The table lists the density and density of states near the Fermi level of 9 crystals that contain tellurium, calculated with PBE+D3(BJ) in the unnamed code.

```
crystal            density (g/cm³)  DOS within 0.2 eV of the Fermi level (states/eV per atom)
SnTeS (P2_1/m)               5.811                                                        0.2
LaNdTe6 (Amm2)               7.115                                                        0.4
TiPtTe2Se2 (P3m1)            7.863                                                        0.4
Hf2Te2SeS (Cm)               7.634                                                        0.2
In2Te3 (R-3m)                6.783                                                        0.3
NbTeSe (P-6m2)               7.138                                                        1.1
ZrTiTe2N (R3m)               7.022                                                        0.4
ZrTaTeS3 (P3m1)              6.465                                                        0.8
Pt3Te2Se4 (P3m1)            10.094                                                        0.3
```

SnTeS marks the lower end of the density values with 5.811 g/cm³, and Pt3Te2Se4 the upper end with 10.094 g/cm³. Sorting by density of states near the Fermi level leaves the density without a recognizable pattern.